Results for sheets that contain germanium: mean nearest-neighbour distance, layer spacing and interlayer binding energy

Listed below are 6 sheets that contain germanium with their mean nearest-neighbour distance, layer spacing and interlayer binding energy. All values were calculated with PBE+D3(BJ) in GPAW.

| crystal | form | mean nearest-neighbour distance (Å) | layer spacing (Å) | binding energy of the two layers (J/m²) |
|---|---|---|---|---|
| Ge2P2Te | turned 180°, P over a deeper P | 2.4286 | 10.3584 | 0.5608 |
| ScGeSbSe4 | turned 180°, Se over Se | 2.6708 | 13.3819 | 0.2672 |
| GeSe2 | turned 180°, Se over Se | 2.5659 | 6.7371 | 0.2337 |
| GeSeS | turned 180°, Se over S | 2.4762 | 6.6016 | 0.2150 |
| Tl2GePbTe2 | turned 180°, Te over Te | 2.8127 | 13.0907 | 0.2094 |
| Al2GeI2 | parallel, I over I | 2.7414 | 10.5404 | 0.1935 |

The layer spacing ranges from 6.6016 Å for GeSeS to 13.3819 Å for ScGeSbSe4. Where the layer spacing is larger, the mean nearest-neighbour distance is mostly larger too. An exception is seen with Ge2P2Te and GeSe2: Ge2P2Te has the larger layer spacing (10.3584 Å against 6.7371 Å), yet its mean nearest-neighbour distance (2.4286 Å) is smaller than that of GeSe2 (2.5659 Å).